Below are the work function, net spin moment per atom and density of states near the Fermi level of 7 films that contain titanium. They were calculated, not measured. The method was PBE, and the program was CP2K 2026.2. The crystal structures had been relaxed with PBEsol before these calculations.

<table>
<tr><th>crystal</th><th>crystal structure</th><th>film</th><th>work function (eV)</th><th>net moment per atom (μB)</th><th>DOS within 0.2 eV of the Fermi level (states/eV per atom)</th></tr>
<tr><td>TiAlCuIr(110)</td><td>–</td><td>8 Å, Ti at the surface</td><td>4.204</td><td>0.02</td><td>0.609</td></tr>
<tr><td>TiN(11-20)</td><td>WC type</td><td>10.1 Å</td><td>3.500</td><td>0.00</td><td>0.653</td></tr>
<tr><td>TiCrN2(110)</td><td>P4/mmm</td><td>8.3 Å</td><td>3.210</td><td>0.68</td><td>0.299</td></tr>
<tr><td>TiCrSb2(11-20)</td><td>P-3m1</td><td>4.0 Å</td><td>4.858</td><td>0.81</td><td>1.101</td></tr>
<tr><td>TiRuO4(100)</td><td>Cmmm</td><td>6.5 Å</td><td>5.753</td><td>0.00</td><td>0.684</td></tr>
<tr><td>Ti3Sn(110)</td><td>Fm-3m</td><td>4.6 Å</td><td>4.083</td><td>0.14</td><td>1.269</td></tr>
<tr><td>Ti4Co5Si6(110)</td><td>–</td><td>9 Å, Ti at the surface</td><td>4.305</td><td>0.00</td><td>0.639</td></tr>
</table>

A crystal's net spin moment per atom gives no clear hint of its work function in this set.